### Calculated bulk modulus and shear modulus for crystals that contain nitrogen

For 13 crystals that contain nitrogen, bulk modulus and shear modulus were calculated with PBEsol using VASP. The results are listed below.

```
crystal     structure  bulk modulus (GPa)  shear modulus (GPa)
Hf3MoN4          Cmmm                 294               173.80
ScHfN2         P4/mmm                 257               190.41
VN           wurtzite                 249                60.86
Al2GaBN4        I-42m                 231               147.26
ZrSiCN         P4/mmm                 219               157.06
ScAlInN3         P3m1                 213               127.20
YScIn2N4         P2/m                 183                97.93
ScAlGa2N4       P-42m                 176                74.30
Y2InN3           Immm                 169                98.67
MgTiAlInN4       P3m1                 168                61.96
YScN2           P-4m2                 132                35.42
Mg2HgC3N6        C2/m                  97                25.81
Al6As5N          P31m                  85                43.01
```

The highest shear modulus in the table belongs to ScHfN2 at 190.41 GPa, the lowest to Mg2HgC3N6 at 25.81 GPa. The table shows a tendency for shear modulus to be higher where bulk modulus is higher. VN and Y2InN3 do not fit this pattern. Bulk modulus is higher for VN (249 GPa against 169 GPa), while its shear modulus is lower (60.86 GPa against 98.67 GPa).